# Table of longitudinal speed of sound, bulk modulus and maximum zone-centre phonon frequency without LO shift for crystals of space group P-3m1

For 10 crystals of space group P-3m1, the longitudinal speed of sound, bulk modulus and maximum zone-centre phonon frequency without LO shift were calculated with MACE-MPA-0 using MACE 0.3.16, and the results are given in the following table.

| crystal | longitudinal speed of sound (km/s) | bulk modulus (GPa) | max. phonon at Γ, no LO shift (cm⁻¹) |
|---|---|---|---|
| W2TeO9 | 7.334 | 183.4 | 960 |
| HfMoP2 | 6.172 | 194.6 | 381 |
| CoAgSn2 | 3.780 | 75.5 | 193 |
| LaLu2YO6 | 5.483 | 139.0 | 591 |
| Cd6SeS5 | 4.264 | 68.4 | 250 |
| TaMoC2 | 7.530 | 405.9 | 620 |
| TiTaC | 5.375 | 191.7 | 552 |
| NbMo2N3 | 8.429 | 379.7 | 605 |
| Sn3Te2S | 3.419 | 42.4 | 182 |
| Mg2GeO4 | 6.908 | 108.0 | 735 |

The bulk modulus ranged from 42.4 GPa for Sn3Te2S to 405.9 GPa for TaMoC2. Crystals with a higher longitudinal speed of sound tended to have a higher bulk modulus as well. This tendency did not hold for Mg2GeO4 and TiTaC. Although Mg2GeO4 had the higher longitudinal speed of sound (6.908 km/s against 5.375 km/s), its bulk modulus of 108.0 GPa was lower than the 191.7 GPa of TiTaC. For the 3 crystals in the table that contain molybdenum, the bulk modulus averaged 326.7 GPa. The remaining crystals averaged 115.5 GPa.